For 11 crystals of space group I-42d we calculated the band gaps with PBE in FLEUR, and the table collects the results. One thing to keep in mind is that the structures were relaxed with PBEsol before these calculations were done. The mean atomic mass is just the formula's atomic masses averaged, so it is not an output of the calculations.

| crystal | band gap (eV) | mean atomic mass (u) |
|---|---|---|
| ZnSiAs2 | 1.129 | 61 |
| ZnGeP2 | 1.181 | 50 |
| CdGeP2 | 0.887 | 62 |
| NaPN2 | 4.738 | 20 |
| CdSiAs2 | 0.673 | 73 |
| MgSiAs2 | 1.168 | 51 |
| MgSnAs2 | 0.547 | 73 |
| MgSnN2 | 1.098 | 43 |
| CdSnP2 | 0.442 | 73 |
| GaCuS2 | 0.880 | 49 |
| CdSnSb2 | 0.000 | 119 |

In general, a higher mean atomic mass comes with a smaller band gap in this table, with some exceptions. One pair that breaks the pattern is ZnSiAs2 and GaCuS2. The mean atomic mass of ZnSiAs2 is 61 u and that of GaCuS2 is 49 u, yet the band gap of ZnSiAs2, 1.129 eV, is larger than the 0.880 eV of GaCuS2. If you scan the band gap column, the top value belongs to NaPN2 with 4.738 eV and the bottom value to CdSnSb2 with 0.000 eV.